## Density of states near the Fermi level, Fermi velocity and maximum atomic spin moment of crystals that contain cobalt from calculation

The table lists the density of states near the Fermi level, Fermi velocity and maximum atomic spin moment of 16 crystals that contain cobalt, calculated with PBE in SIESTA. The crystal structures had been relaxed with PBEsol before these calculations.

```
crystal,structure,DOS within 0.2 eV of the Fermi level (states/eV per atom),mean Fermi velocity (×10⁵ m/s),max. spin moment of an atom (μB)
CoPt,CsCl type,1.62,2.418,1.939
MnFeCo,Fmm2,1.41,2.452,2.289
AlCoNi,I4mm,1.40,1.790,0.748
AlCo2Ag,Heusler,1.31,2.194,0.796
CoIrRu,I4mm,1.23,4.035,0.966
Co2NiGe,Heusler,1.20,2.394,0.998
CoCu3,I4/mmm,1.18,1.908,1.401
FeCoNi,P3m1,1.16,2.554,2.446
CoNiCu,P3m1,1.04,3.099,1.631
Fe2CoPt,Pmmm,0.99,3.054,2.751
Co3Cu,P-6m2,0.98,2.783,1.571
CoCu,R-3m,0.92,3.597,1.559
AlCo,R-3m,0.91,3.345,0.710
AlCoAg,P3m1,0.75,3.069,1.122
Al2CoNi,P2/m,0.70,3.391,0.666
CoCu2Ag,R-3m,0.67,4.307,1.634
```

A higher Fermi velocity is, in most cases, accompanied by a lower density of states near the Fermi level. Compared with Co3Cu, CoIrRu has a higher Fermi velocity (4.035 ×10⁵ m/s against 2.783 ×10⁵ m/s) but a higher density of states near the Fermi level (1.23 states/eV per atom against 0.98 states/eV per atom), contrary to the trend. A further exception involves MnFeCo and CoCu3: MnFeCo has the higher Fermi velocity (2.452 ×10⁵ m/s against 1.908 ×10⁵ m/s for CoCu3), while its density of states near the Fermi level (1.41 states/eV per atom) is higher than that of CoCu3 (1.18 states/eV per atom). Of the crystals in the table, CoCu2Ag has the highest Fermi velocity (4.307 ×10⁵ m/s) and AlCoNi the lowest Fermi velocity (1.790 ×10⁵ m/s). CoPt and Co2NiGe have nearly the same Fermi velocity (2.418 ×10⁵ m/s and 2.394 ×10⁵ m/s) but clearly different values of the density of states near the Fermi level (1.62 states/eV per atom and 1.20 states/eV per atom).